## The distance to the site's neighbours, substitution energy and change in volume per atom of tantalum-doped crystals that contain nitrogen

Each of the 12 tantalum-doped crystals that contain nitrogen in this table comes with its distance to the site's neighbours, substitution energy and change in volume per atom, as calculated with MACE-MPA-0 in MACE 0.3.16.

| crystal | crystal structure | defect | mean distance to neighbours (Å) | substitution energy (eV) | change in volume (%) |
|---|---|---|---|---|---|
| W2MoN3 | P-6m2 | Ta-doped, cell of 24 atoms | 2.21 | -1.51 | 0.9 |
| Hf2Nb3WN6 | P3m1 | Ta-doped, cell of 48 atoms | 2.17 | -2.39 | 0.7 |
| W4MoN5 | P-6m2 | Ta-doped, cell of 40 atoms | 2.21 | -1.55 | 0.6 |
| InN | wurtzite | Ta-doped, cell of 36 atoms | 1.99 | -1.55 | 0.3 |
| Nb4N3 | I4/mmm | Ta-doped, cell of 35 atoms | 2.15 | -0.06 | 0.0 |
| HfN | rock salt | Ta-doped, cell of 32 atoms | 2.28 | 1.72 | -0.4 |
| ZrHf2Ti2N5 | R3m | Ta-doped, cell of 40 atoms | 2.23 | 1.40 | -0.7 |
| ZrHfN2 | P-6m2 | Ta-doped, cell of 36 atoms | 2.25 | 1.29 | -0.9 |
| ZrWN2 | P-6m2 | Ta-doped, cell of 32 atoms | 2.19 | -1.88 | -1.1 |
| Zr3CN2 | P-3m1 | Ta-doped, cell of 24 atoms | 2.23 | 1.57 | -1.3 |
| ZrTi2N3 | P-3m1 | Ta-doped, cell of 24 atoms | 2.21 | 1.24 | -1.3 |
| ScN | rock salt | Ta-doped, cell of 32 atoms | 2.17 | 0.28 | -1.4 |

The distance to the site's neighbours generally follows the substitution energy. Crystals with a higher substitution energy mostly show a larger distance to the site's neighbours, even if not all of them do. Ta-doped ScN and Ta-doped W4MoN5 go against this trend. Ta-doped ScN has the higher substitution energy (0.28 eV against -1.55 eV), yet its distance to the site's neighbours is smaller, at 2.17 Å against 2.21 Å. Likewise, Ta-doped Nb4N3 has a higher substitution energy than Ta-doped ZrWN2 (-0.06 eV and -1.88 eV respectively), yet its distance to the site's neighbours is smaller: 2.15 Å, compared with 2.19 Å for Ta-doped ZrWN2. Ta-doped HfN has the largest distance to the site's neighbours in the table, at 2.28 Å, and Ta-doped InN the smallest, at 1.99 Å.

The defect energies are for neutral defects, with atoms exchanged with the pure elements.